The table lists the band gap, electron affinity and ionisation energy of 15 films that contain oxygen, calculated with WC in Quantum ESPRESSO. The crystal structures come from a prior relaxation with PBEsol.

```json
[
  {"crystal": "Sc2TiSiO7(010)", "crystal structure": "Cm", "film": "4.3 Å", "band gap (eV)": 3.24, "electron affinity (eV)": 2.1, "ionisation energy (eV)": 5.3},
  {"crystal": "SrHfO3(100)", "crystal structure": "I4/mcm", "film": "11.4 Å", "band gap (eV)": 3.97, "electron affinity (eV)": 2.1, "ionisation energy (eV)": 6.1},
  {"crystal": "La2Zn2SbPO2(100)", "crystal structure": "–", "film": "8 Å, P at the surface", "band gap (eV)": 0.60, "electron affinity (eV)": 2.2, "ionisation energy (eV)": 2.8},
  {"crystal": "HfO2(001)", "crystal structure": "rutile", "film": "6.4 Å", "band gap (eV)": 4.23, "electron affinity (eV)": 2.2, "ionisation energy (eV)": 6.5},
  {"crystal": "YCuSO(11-20)", "crystal structure": "R3m", "film": "9.5 Å", "band gap (eV)": 1.62, "electron affinity (eV)": 2.5, "ionisation energy (eV)": 4.1},
  {"crystal": "Ba2PbO4(001)", "crystal structure": "I4/mmm", "film": "19.9 Å", "band gap (eV)": 1.33, "electron affinity (eV)": 2.7, "ionisation energy (eV)": 4.0},
  {"crystal": "Pb3Se2C3O7(010)", "crystal structure": "–", "film": "8 Å, Se at the surface", "band gap (eV)": 1.73, "electron affinity (eV)": 3.4, "ionisation energy (eV)": 5.1},
  {"crystal": "Sc2GaInO6(10-10)", "crystal structure": "P-3m1", "film": "11.7 Å", "band gap (eV)": 2.01, "electron affinity (eV)": 3.4, "ionisation energy (eV)": 5.4},
  {"crystal": "Pb3C3S2O7(010)", "crystal structure": "–", "film": "8 Å, S at the surface", "band gap (eV)": 2.21, "electron affinity (eV)": 3.4, "ionisation energy (eV)": 5.6},
  {"crystal": "ZrO2(001)", "crystal structure": "P2_1/c", "film": "10.4 Å", "band gap (eV)": 3.56, "electron affinity (eV)": 3.5, "ionisation energy (eV)": 7.0},
  {"crystal": "Sc2O3(0001)", "crystal structure": "–", "film": "7 Å, O at the surface", "band gap (eV)": 4.82, "electron affinity (eV)": 3.6, "ionisation energy (eV)": 8.4},
  {"crystal": "MgWO4(001)", "crystal structure": "P2/c", "film": "9.9 Å", "band gap (eV)": 3.20, "electron affinity (eV)": 4.0, "ionisation energy (eV)": 7.2},
  {"crystal": "SiO2(0001)", "crystal structure": "P3_221", "film": "9.1 Å", "band gap (eV)": 3.62, "electron affinity (eV)": 4.8, "ionisation energy (eV)": 8.4},
  {"crystal": "TiO2(001)", "crystal structure": "I4_1/amd", "film": "12.0 Å", "band gap (eV)": 1.41, "electron affinity (eV)": 4.8, "ionisation energy (eV)": 6.2},
  {"crystal": "In2O3(0001)", "crystal structure": "R-3c", "film": "9.7 Å", "band gap (eV)": 1.45, "electron affinity (eV)": 5.1, "ionisation energy (eV)": 6.6}
]
```

Where the band gap is larger, the ionisation energy is mostly higher too. The tendency does not hold between Sc2TiSiO7(010) and In2O3(0001): the band gap is 3.24 eV for Sc2TiSiO7(010) and 1.45 eV for In2O3(0001), but the ionisation energy is 5.3 eV for Sc2TiSiO7(010) and 6.6 eV for In2O3(0001), so Sc2TiSiO7(010) has the lower ionisation energy. Likewise, SrHfO3(100) reaches a larger band gap than MgWO4(001), 3.97 eV compared with 3.20 eV, while its ionisation energy is lower, with 6.1 eV for SrHfO3(100) and 7.2 eV for MgWO4(001).